Calculated density of states near the Fermi level and surface energy for films that contain nickel

The table lists 16 films that contain nickel together with their density of states near the Fermi level and surface energy. All values were calculated with r2SCAN in VASP 6.6.1.

| crystal | crystal structure | film | DOS within 0.2 eV of the Fermi level (states/eV per atom) | surface energy (J/m²) |
|---|---|---|---|---|
| NiRuSi4(101) | P4/mmm | 9.5 Å | 0.48 | 1.300 |
| NiSbS(001) | P2_13 | 11.7 Å | 0.43 | 0.512 |
| GaNiPdAs(100) | Pmn2_1 | 5.2 Å | 0.58 | 1.243 |
| NiSi(010) | Pmmn | 8.1 Å | 0.29 | 1.760 |
| Nb2Ni(100) | I4/mcm | 6.2 Å | 1.34 | 2.697 |
| Al2CoNi(001) | P2_1 | 13.7 Å | 0.63 | 2.701 |
| Ni3Sn4(110) | C2/m | 3.8 Å | 0.69 | 1.148 |
| NiB(001) | Cmcm | 8.9 Å | 0.27 | 2.675 |
| KNi2Sb2P2(100) | Immm | 9.4 Å | 0.47 | 0.854 |
| Al2NiPt(100) | I4/mmm | 6.2 Å | 0.39 | 1.499 |
| LaNi2Ge2(100) | I4/mmm | 4.2 Å | 0.80 | 1.325 |
| NiIrSi4(11-20) | R-3m | 3.9 Å | 0.41 | 1.461 |
| NiCu6(100) | C2/m | 12.4 Å | 0.41 | 1.749 |
| NiGe(001) | Pnma | 5.7 Å | 0.51 | 1.497 |
| LaNi2Si(11-20) | R-3m | 6.0 Å | 0.99 | 1.548 |
| Ni3Sn(0001) | P6_3/mmc | 4.2 Å | 1.56 | 1.512 |

The density of states near the Fermi level is highest for Ni3Sn(0001) (1.56 states/eV per atom) and lowest for NiB(001) (0.27 states/eV per atom). The density of states near the Fermi level does not follow the surface energy in any obvious way. Neither one rises or falls with the other across the table. Nb2Ni(100) and Al2CoNi(001) have nearly the same surface energy, 2.697 J/m² and 2.701 J/m². Their values of density of states near the Fermi level, however, differ clearly: 1.34 states/eV per atom against 0.63 states/eV per atom.